### The density of states near the Fermi level, net spin moment per atom and mean nearest-neighbour distance of crystals that contain iridium from calculation

The table lists the density of states near the Fermi level, net spin moment per atom and mean nearest-neighbour distance of 6 crystals that contain iridium. All values were calculated with vdW-DF-cx in SIESTA 5.4.2.

| crystal | structure | DOS within 0.2 eV of the Fermi level (states/eV per atom) | net moment per atom (μB) | mean nearest-neighbour distance (Å) |
|---|---|---|---|---|
| Co2AgIr | P4/mmm | 1.33 | 1.10 | 2.61 |
| Al3CoNiIr | P3m1 | 0.67 | 0.00 | 2.50 |
| K2IrF6 | P-3m1 | 0.82 | 0.11 | 2.15 |
| Co7Ir | Fmmm | 1.50 | 1.37 | 2.45 |
| FeIr3 | Cu3Au type | 1.41 | 0.69 | 2.68 |
| LiIrF6 | R-3 | 0.79 | 0.25 | 1.92 |

Crystals with a higher density of states near the Fermi level mostly have a larger net spin moment per atom as well. An exception appears with K2IrF6 and LiIrF6. With 0.82 states/eV per atom, K2IrF6 has the higher density of states near the Fermi level, while LiIrF6 has 0.79 states/eV per atom. The net spin moment per atom of K2IrF6, 0.11 μB, is smaller than the 0.25 μB of LiIrF6. Co7Ir has the highest density of states near the Fermi level of the table, 1.50 states/eV per atom. Al3CoNiIr has the lowest, 0.67 states/eV per atom.